The table lists elastic constant C33 and Young's modulus for 8 crystals that contain nickel, calculated at the LDA level with VASP.

| crystal | C33 (GPa) | Young's modulus (GPa) |
|---|---|---|
| MnNi2 (CdI2 type) | 525.10 | 320 |
| Mn2FeNi (P4/mmm) | 502.60 | 451 |
| NiW (P4/mmm) | 393.26 | 306 |
| Fe2CoNi (P4/mmm) | 377.51 | 307 |
| FeNiPt2 (P4/mmm) | 341.31 | 289 |
| Ga2NiRu (P4/mmm) | 334.37 | 232 |
| NiAg (WC type) | 296.98 | 160 |
| ZrHfNi2Sn2 (R3m) | 252.08 | 216 |

Crystals with a higher Young's modulus mostly have a higher elastic constant C33 as well. Mn2FeNi and MnNi2 run against this trend. The Young's modulus of Mn2FeNi is higher (451 GPa against 320 GPa), but its elastic constant C33 is lower (502.60 GPa against 525.10 GPa).